**Notes on crystals of the Cu3Au type: elastic constant C44, lattice parameter a and longitudinal speed of sound**

Below you find the elastic constant C44, lattice parameter a and longitudinal speed of sound for 10 crystals of the Cu3Au type. The numbers are calculated values. We used MACE-MPA-0 in MACE 0.3.16.

| crystal | C44 (GPa) | a (Å) | longitudinal speed of sound (km/s) |
|---|---|---|---|
| Co3Rh | 136.03 | 3.632 | 5.87 |
| Ni3Pd | 122.27 | 3.647 | 5.68 |
| Fe3Ge | 110.34 | 3.654 | 5.58 |
| FeCu3 | 83.99 | 3.656 | 4.87 |
| Fe3Au | 90.89 | 3.782 | 4.67 |
| TaAg3 | 54.22 | 4.172 | 3.73 |
| La3Al | 27.63 | 4.982 | 3.38 |
| Au3Pd | 45.78 | 4.109 | 3.33 |
| CaPb3 | 18.34 | 4.951 | 2.48 |
| MgPb3 | 12.93 | 4.895 | 2.42 |

Of all crystals here, La3Al has the largest lattice parameter a: 4.982 Å. Co3Rh has the smallest lattice parameter a: 3.632 Å. In most cases a larger lattice parameter a goes with a lower elastic constant C44. Compare La3Al with MgPb3. The lattice parameter a is 4.982 Å for La3Al and 4.895 Å for MgPb3. By the tendency, you would expect the opposite of what we find: the elastic constant C44 of La3Al is higher, 27.63 GPa against 12.93 GPa.